## Crystals of space group P4mm that contain palladium and their net spin moment per atom and lattice parameter a

The net spin moment per atom and lattice parameter a in this table came from PBE calculations run in the unnamed code, one for each of the 8 crystals of space group P4mm that contain palladium.

```json
[
  {"crystal": "MnCo2Pd", "net moment per atom (μB)": 1.845, "a (Å)": 2.7472},
  {"crystal": "Fe5CoPd3Rh", "net moment per atom (μB)": 1.792, "a (Å)": 2.7326},
  {"crystal": "FeCo2Pd", "net moment per atom (μB)": 1.636, "a (Å)": 2.6378},
  {"crystal": "FeCoNiPd", "net moment per atom (μB)": 1.382, "a (Å)": 2.8754},
  {"crystal": "Co2PdPt", "net moment per atom (μB)": 1.120, "a (Å)": 2.6787},
  {"crystal": "TiFe2Pd", "net moment per atom (μB)": 1.081, "a (Å)": 3.0629},
  {"crystal": "Co2CuPd", "net moment per atom (μB)": 0.911, "a (Å)": 2.6496},
  {"crystal": "TiCo2Pd", "net moment per atom (μB)": 0.876, "a (Å)": 2.7641}
]
```

We looked for a link between net spin moment per atom and lattice parameter a and, for these crystals, did not find a clear one. Of all the crystals, TiFe2Pd had the largest lattice parameter a, 3.0629 Å, and FeCo2Pd had the smallest lattice parameter a, 2.6378 Å.